For 13 crystals that contain antimony, we calculated the maximum zone-centre phonon frequency without LO shift, mean nearest-neighbour distance and density with PET-OMat-S+D3(BJ), using UPET. The results are collected in the table below.

| crystal | structure | max. phonon at Γ, no LO shift (cm⁻¹) | mean nearest-neighbour distance (Å) | density (g/cm³) |
|---|---|---|---|---|
| B5SbN6 | Amm2 | 1570.3 | 1.5206 | 3.5 |
| Ga7Sb3As4 | R3m | 261.6 | 2.5079 | 5.4 |
| Na3SbS3 | R3c | 328.2 | 2.6176 | 3.1 |
| RuSb2 | Pnnm | 254.3 | 2.6227 | 9.1 |
| Sb2S3 | R-3m | 283.9 | 2.7028 | 4.7 |
| BiSb3S6 | R3m | 292.0 | 2.7170 | 5.2 |
| Sb8Te3Se9 | Pm | 207.4 | 2.7226 | 6.2 |
| Sc2BiSbTe2Se4 | Cm | 246.0 | 2.7949 | 6.2 |
| Sb3AsTe4Se2 | Pm | 181.1 | 2.8505 | 6.4 |
| Bi2Sb4Te3Se6 | C2/m | 176.8 | 2.8838 | 6.8 |
| InSb3Te4Se2 | Pm | 173.7 | 2.9191 | 6.5 |
| BiSb3Te3Se3 | Pm | 178.7 | 2.9287 | 6.7 |
| BiSbTe2Se | C2/m | 166.6 | 2.9877 | 7.2 |

As a rule, though not without exceptions, the crystals with the larger mean nearest-neighbour distances show the lower maximum zone-centre phonon frequencies without LO shift. An example that departs from the trend is BiSb3S6. Its mean nearest-neighbour distance of 2.7170 Å lies above the 2.5079 Å of Ga7Sb3As4, yet its maximum zone-centre phonon frequency without LO shift is higher: 292.0 cm⁻¹ against 261.6 cm⁻¹. The values of the maximum zone-centre phonon frequency without LO shift span a range between BiSbTe2Se, at 166.6 cm⁻¹, and B5SbN6, at 1570.3 cm⁻¹.